The following formation energy and Fermi velocity of 10 crystals that contain bismuth come from calculations I ran in CP2K 2026.2 with PBE. The mean atomic mass is not a calculated result but follows directly from the formula.

| crystal | formation energy (eV/atom) | mean Fermi velocity (×10⁵ m/s) | mean atomic mass (u) |
|---|---|---|---|
| Hg2BiBr (R3m) | −0.14 | 3.197 | 172.5 |
| TaNbBiAs (Imm2) | −0.03 | 3.844 | 139.4 |
| HfPdBi (I4mm) | −0.34 | 5.397 | 164.6 |
| GaIr2Bi (P-6m2) | 0.09 | 5.669 | 165.8 |
| BiAs (zinc blende) | 0.23 | 5.951 | 142.0 |
| NiPdBiSb (P3m1) | −0.16 | 6.112 | 124.0 |
| InBBi2 (R3m) | 0.55 | 6.509 | 135.9 |
| LiMgBi (half-Heusler) | −0.27 | 6.699 | 80.1 |
| PtBi2 (I4/mmm) | −0.07 | 7.323 | 204.3 |
| SnBi (CsCl type) | 0.13 | 12.520 | 163.8 |

I find the largest value of Fermi velocity for SnBi, 12.520 ×10⁵ m/s, and the smallest for Hg2BiBr, 3.197 ×10⁵ m/s. There is no evident tendency linking Fermi velocity and formation energy among these entries.